### Computed work function and density of states near the Fermi level for films with (101) faces

The 8 films with (101) faces in the table below were calculated with HSE06 in the unnamed code, and for each we give the work function and density of states near the Fermi level. The geometries used throughout were relaxed beforehand with r2SCAN, a different method from the one used for the properties.

\begin{tabular}{lrrrr}
\hline
crystal & crystal structure & film & work function (eV) & DOS within 0.2 eV of the Fermi level (states/eV per atom) \\
\hline
Ta5W4Mo(101) & P4/mmm & 12.6 Å & 4.004 & 0.572 \\
Ti2N(101) & rutile & 10.2 Å & 2.994 & 0.583 \\
Ni4Mo(101) & I4/m & 6.0 Å & 4.721 & 0.649 \\
Ta3WMo2(101) & P4/mmm & 12.1 Å & 3.795 & 0.695 \\
Nb8Ru(101) & I4/mmm & 9.2 Å & 3.638 & 0.733 \\
NbRh(101) & P4/mmm & 6.8 Å & 4.544 & 0.743 \\
Nb2Ni(101) & I4/mcm & 11.4 Å & 4.112 & 0.777 \\
Nb8Au(101) & I4/mmm & 9.5 Å & 3.589 & 0.802 \\
\hline
\end{tabular}

Comparing the density of states near the Fermi level with the work function, no clear trend emerges across these crystals. Averaged over the 4 crystals that contain niobium, the density of states near the Fermi level is 0.764 states/eV per atom. For the remaining crystals it is 0.625 states/eV per atom.